**Results for crystals of space group Cm: Poisson's ratio, bulk modulus and Young's modulus**

For 8 crystals of space group Cm, the table reports the Poisson's ratio, bulk modulus and Young's modulus as calculated with PET-OMAD-S in UPET.

```
crystal	Poisson's ratio	bulk modulus (GPa)	Young's modulus (GPa)
Ba2Mg4BiAs3	0.226	41.66	69
ZnCd4Se5	0.356	53.26	46
ZnCd4S5	0.359	62.41	53
MgZn4HgSe2S4	0.338	64.08	62
Ga5InAs3P3	0.271	68.14	94
Ga4InAs2P3	0.272	68.99	94
Si9GeSnC	0.268	88.01	123
Al3Ga3As2N4	0.258	133.79	195
```

Of all entries, ZnCd4S5 has the highest Poisson's ratio (0.359) and Ba2Mg4BiAs3 the lowest Poisson's ratio (0.226). As a rule, the Young's modulus is lower where the Poisson's ratio is higher, with some exceptions. Against the trend, the Young's modulus of Si9GeSnC is higher than that of Ba2Mg4BiAs3, 123 GPa against 69 GPa, although its Poisson's ratio is higher, 0.268 against 0.226. The mean Poisson's ratio is 0.351 for the 3 crystals that contain zinc and 0.259 for all other entries.